**Elastic constant C44, shear modulus and bulk modulus for a set of crystals that contain antimony**

The table lists the elastic constant C44, shear modulus and bulk modulus of 10 crystals that contain antimony. All values were calculated with PBE+D3(BJ) in GPAW. Whether every crystal here can be made is not settled by these calculations. Some are hypothetical.

```
crystal	structure	C44 (GPa)	shear modulus (GPa)	bulk modulus (GPa)
Sb2I3Cl3	P31m	3.4	6	11
BiSbI6	R3	6.1	7	12
InSbTeSe2	R3m	9.1	14	39
InSbSe3	R3m	12.7	17	39
BiSbTe3	R3m	36.5	25	38
Sb2TeSeS	R3m	29.0	26	42
SbAsTeSe2	R3m	36.0	28	44
CaMg2Sb2	P-3m1	31.9	29	45
GaSb	zinc blende	38.8	30	51
Al3SbAs2	I-4m2	45.9	36	66
```

The shear modulus largely follows the elastic constant C44. Crystals with a higher elastic constant C44 mostly show a higher shear modulus. An exception is BiSbTe3. Its elastic constant C44 of 36.5 GPa is higher than the 31.9 GPa of CaMg2Sb2. Its shear modulus of 25 GPa is lower than the 29 GPa of CaMg2Sb2. The elastic constant C44 is highest for Al3SbAs2, at 45.9 GPa, and lowest for Sb2I3Cl3, at 3.4 GPa.